This table lists the shear modulus and formation energy of 13 crystals of space group Pmmm. The values were calculated with HSE06 in the unnamed plane-wave code.

```
crystal,shear modulus (GPa),formation energy (eV/atom)
Ta3MoC4,238.1,-0.5123
NiCuPdSn,55.8,-0.3165
HfTa3C4,237.1,-0.8382
InNiCuPd,58.6,-0.3036
Al4CoNi2Ir,103.5,-0.7472
ZrTa3C4,234.2,-0.8280
VPdPt,98.4,-0.5020
VNi4Mo,96.3,-0.0351
NiCuPd4Sn2,53.2,-0.4887
NiCuPdSb,42.0,-0.2483
Al4CoNi2Rh,93.2,-0.7813
Al4CoNi2Cu,81.6,-0.5086
AlNiCuIr,90.3,-0.4469
```

Ta3MoC4 has a shear modulus of 238.1 GPa. This is the highest shear modulus in the table. NiCuPdSb has the lowest shear modulus, at 42.0 GPa. When the shear modulus is higher, the formation energy is usually lower. The trend does not hold for VNi4Mo and NiCuPd4Sn2. VNi4Mo has a shear modulus of 96.3 GPa, while NiCuPd4Sn2 has 53.2 GPa. However, VNi4Mo has a formation energy of -0.0351 eV/atom, which is higher than the -0.4887 eV/atom of NiCuPd4Sn2.